### Calculated Poisson's ratio and lattice parameter a of crystals with the cubic perovskite structure

The table gives the Poisson's ratio and lattice parameter a calculated for 10 crystals with the cubic perovskite structure. The calculations were performed with VASP 6.6.1 at the PBE level.

| crystal | Poisson's ratio | a (Å) |
|---|---|---|
| RbCdCl3 | 0.3113 | 5.282 |
| CaTiO3 | 0.2525 | 3.886 |
| TlHgCl3 | 0.3679 | 5.333 |
| YAlO3 | 0.2217 | 3.713 |
| SrTaO3 | 0.3079 | 4.066 |
| NaNbO3 | 0.2602 | 3.974 |
| NaSbO3 | 0.2072 | 3.961 |
| HfSnO3 | 0.2885 | 4.135 |
| CsPbI3 | 0.3064 | 6.408 |
| RbMgF3 | 0.2372 | 4.123 |

A tendency for the Poisson's ratio to be higher in crystals whose lattice parameter a is larger can be seen in the table. An exception is found for HfSnO3 and SrTaO3. The lattice parameter a of HfSnO3 is larger (4.135 Å against 4.066 Å), yet its Poisson's ratio is lower (0.2885 against 0.3079). The Poisson's ratio ranges from 0.2072 for NaSbO3 to 0.3679 for TlHgCl3. Although SrTaO3 and RbMgF3 have nearly equal values of the lattice parameter a, 4.066 Å and 4.123 Å, the Poisson's ratio is 0.3079 for SrTaO3 and 0.2372 for RbMgF3. The 6 crystals that contain oxygen have a mean Poisson's ratio of 0.2563, compared with 0.3057 for the others.